Calculations with BLYP in VASP gave the lattice parameter a and density of 10 crystals with the diamond structure, which are listed in the table.

```
crystal	a (Å)	density (g/cm³)
C	3.598	3.4
Ni	5.189	5.6
Rh	5.623	7.7
Re	5.720	13.2
Nb	6.044	5.6
Ag	6.382	5.5
Zr	6.462	4.5
Cd	7.061	4.2
Mg	7.135	0.9
Tl	7.405	6.7
```

Across the table, the lattice parameter a ranged from 3.598 Å for C to 7.405 Å for Tl. The lattice parameter a and the density showed no evident connection across these crystals. The lattice parameter a hardly differed between Rh (5.623 Å) and Re (5.720 Å), while the density did: 7.7 g/cm³ against 13.2 g/cm³. BLYP tends to give slightly too large volumes. The resulting densities are correspondingly slightly too low.